Below are 8 crystals of space group Pm. Their volume per atom, net spin moment per atom and formation energy come from calculations with PBE in VASP 6.6.1. The mean atomic mass is not a calculated result. It follows from the formula.

```
crystal     volume per atom (Å³)  net moment per atom (μB)  formation energy (eV/atom)  mean atomic mass (u)
La3TiO6                     15.4                       0.1                      -3.271                 56.06
V9Ga4Fe3                    12.9                       0.0                      -0.223                 56.56
Al3Ga3Ni10                  11.8                       0.0                      -0.471                 54.82
Hf4V2C3N3                   11.2                       0.0                      -1.148                 74.49
AlNi2Cu3                    12.0                       0.1                      -0.058                 55.83
Fe9Ir3B4                    10.5                       1.3                      -0.211                 70.16
Mn2FeAs3                    14.0                       0.6                      -0.235                 65.08
SrFe2Bi2                    24.9                       0.0                       0.103                123.45
```

The volume per atom is largest for SrFe2Bi2, at 24.9 Å³. It is smallest for Fe9Ir3B4, at 10.5 Å³. For these crystals, the net spin moment per atom does not follow the volume per atom in any clear way.